# Table of ionisation energy, minimum direct gap and electron affinity for single layers

Calculations with HSE06@PBE in GPAW give the ionisation energy, minimum direct gap and electron affinity of 16 single layers. The table collects the results. The structures used here come from an earlier relaxation with PBEsol.

| crystal | ionisation energy (eV) | minimum direct gap (eV) | electron affinity (eV) |
|---|---|---|---|
| Na2SnH6O6 | 7.399 | 5.7 | 1.699 |
| As2O3 | 6.924 | 5.5 | 1.461 |
| ZnSiCl6 | 8.537 | 5.4 | 3.176 |
| HgGeCl6 | 8.424 | 3.8 | 4.626 |
| BiI3 | 6.907 | 3.5 | 3.609 |
| CdS | 5.777 | 3.2 | 4.120 |
| SnPHS3 | 6.211 | 3.0 | 3.373 |
| WO2 | 6.713 | 2.7 | 4.465 |
| HgPSeS2 | 6.491 | 2.7 | 3.829 |
| GaBiS3 | 6.447 | 2.7 | 3.951 |
| SiP | 6.152 | 2.6 | 3.567 |
| Ga3P2N | 5.341 | 2.2 | 3.175 |
| HfSnS4 | 7.117 | 2.0 | 5.969 |
| BP | 5.339 | 1.4 | 3.982 |
| SrBiS2F | 5.308 | 1.2 | 4.154 |
| GeSnSe4 | 6.144 | 0.9 | 5.362 |

On the whole, the minimum direct gap is larger where the ionisation energy is higher. This is a tendency, not a law. Compare HfSnS4 and CdS. The ionisation energy of HfSnS4 is higher, at 7.117 eV against 5.777 eV. Yet its minimum direct gap is smaller: 2.0 eV against 3.2 eV. We may divide the table into two groups. The 3 crystals that contain oxygen have a mean minimum direct gap of 4.6 eV. The others have one of 2.7 eV.